Calculations with HSE06@PBE in GPAW supplied the electron affinity, minimum direct gap and ionisation energy shown below for 8 films that contain aluminium. All structures used here had first been relaxed with PBE.

```
crystal,crystal structure,film,electron affinity (eV),minimum direct gap (eV),ionisation energy (eV)
Al5Ga3In2N10(11-20),–,"8 Å, In at the surface",3.7,2.424,6.016
Al5B5P2N8(11-20),–,"7 Å, P at the surface",3.3,2.999,6.062
Al2GaP3(010),Cc,11.7 Å,4.1,2.392,6.065
KAlMo2O8(10-10),P-3m1,9.7 Å,5.4,2.207,7.551
Al2InAs2P(100),Imm2,6.1 Å,4.6,1.350,5.696
AlGa3InAs5(010),Cm,4.1 Å,3.4,2.283,5.699
AlN(0001),P6_3/mmc,12.6 Å,1.7,4.492,6.155
YAl3N4(010),Cm,8.2 Å,2.1,3.053,5.134
```

Sorting the crystals by electron affinity leaves the ionisation energy without any clear pattern. The ionisation energy ranges from 5.134 eV for YAl3N4(010) to 7.551 eV for KAlMo2O8(10-10).